Calculated formation energy, maximum atomic spin moment and density of crystals of three elements

For 6 crystals of three elements, the formation energy, maximum atomic spin moment and density below were calculated with PBEsol using the unnamed code.

```
crystal	structure	formation energy (eV/atom)	max. spin moment of an atom (μB)	density (g/cm³)
ZnCoTe2	P-4m2	-0.037	1.604	6.18
CuSiO3	Cm	-1.678	0.470	4.78
Mn2IrGe	F-43m	-0.165	2.880	12.41
Mn2ZnO4	I4_1/a	-1.596	3.163	5.37
Zn2Cu3O5	R-3m	-0.769	0.517	7.10
Co3Au3Sb2	P4mm	0.163	1.525	13.37
```

Density and formation energy tend to rise together: a higher density mostly means a higher formation energy. Mn2IrGe is an exception: its density is higher than that of ZnCoTe2 (12.41 g/cm³ against 6.18 g/cm³), yet its formation energy is lower (-0.165 eV/atom against -0.037 eV/atom).